Calculated minimum direct gap, density and mean nearest-neighbour distance of crystals that contain strontium

The table below lists the minimum direct gap, density and mean nearest-neighbour distance of 13 crystals that contain strontium, all of which were calculated with PBE in Quantum ESPRESSO. With PBE, volumes tend to come out slightly larger than measured ones, which makes the densities slightly too low.

| crystal | structure | minimum direct gap (eV) | density (g/cm³) | mean nearest-neighbour distance (Å) |
|---|---|---|---|---|
| Sr2ZnWO6 | Fm-3m | 3.1 | 6.7 | 2.1279 |
| SrMgF4 | P4/mmm | 5.9 | 3.8 | 2.3051 |
| Sr2TiSnO6 | Fm-3m | 3.1 | 5.6 | 2.1494 |
| SrMg2FeH8 | P-3m1 | 1.8 | 2.9 | 1.7759 |
| SrHfTiSnO6 | F-43m | 2.6 | 6.7 | 2.1564 |
| Sr2HfPbO6 | Fm-3m | 2.4 | 7.3 | 2.2531 |
| SrSnO3 | P4/mbm | 1.9 | 6.1 | 2.1877 |
| SrZnPF | P4/nmm | 0.9 | 4.5 | 2.4930 |
| BaSrO4 | I422 | 2.6 | 5.2 | 1.9203 |
| KSrHfBiO6 | F-43m | 1.3 | 6.9 | 2.2528 |
| Sr2GaAgO4 | P4/mmm | 1.7 | 5.5 | 2.1455 |
| SrTiAl2O6 | P4/mmm | 0.9 | 4.7 | 1.9771 |
| SrHfTiPbO6 | F-43m | 2.6 | 7.7 | 2.1614 |

Across this table, the mean nearest-neighbour distance and the density show no clear relation to each other. With mean nearest-neighbour distance values of 2.1455 Å and 2.1614 Å, Sr2GaAgO4 and SrHfTiPbO6 are nearly equal in this respect, while their density values, 5.5 g/cm³ and 7.7 g/cm³, are clearly apart.